### Minimum direct gaps of crystals that contain scandium

The minimum direct gaps of 11 crystals that contain scandium were calculated with mBJ. The program was VASP. The results are in the table. Structure relaxation was done earlier, with r2SCAN. Unlike the other values, the mean atomic mass follows directly from the formula.

```
crystal	structure	minimum direct gap (eV)	mean atomic mass (u)
ScTaO4	Cmc2_1	4.85	48
YScGa4N6	Cm	3.92	41
ScIn3O6	Cm	3.87	49
Sc3InN4	C2/c	2.07	38
Ca2ScTaO6	P4/mmm	3.37	40
YSc3AlN5	Imm2	1.65	32
Sc2GaInN4	Cmmm	1.82	41
Sc3Al2N5	C2/m	2.30	26
Sc2Al3InN6	P-3m1	2.86	31
Sc2GeTe3Se	Imm2	0.67	89
ScGaIn2N4	Cm	2.58	50
```

Sort the crystals by mean atomic mass. The minimum direct gap then rises and falls without a clear trend. Of all the crystals, ScTaO4 has the largest minimum direct gap. It is 4.85 eV. At the other end stands Sc2GeTe3Se, with 0.67 eV. Take the 3 crystals that contain oxygen. Their minimum direct gap is 4.03 eV on average. The remaining crystals average 2.23 eV.

These calculations do not show whether all of these crystals can be made. Some exist only on paper.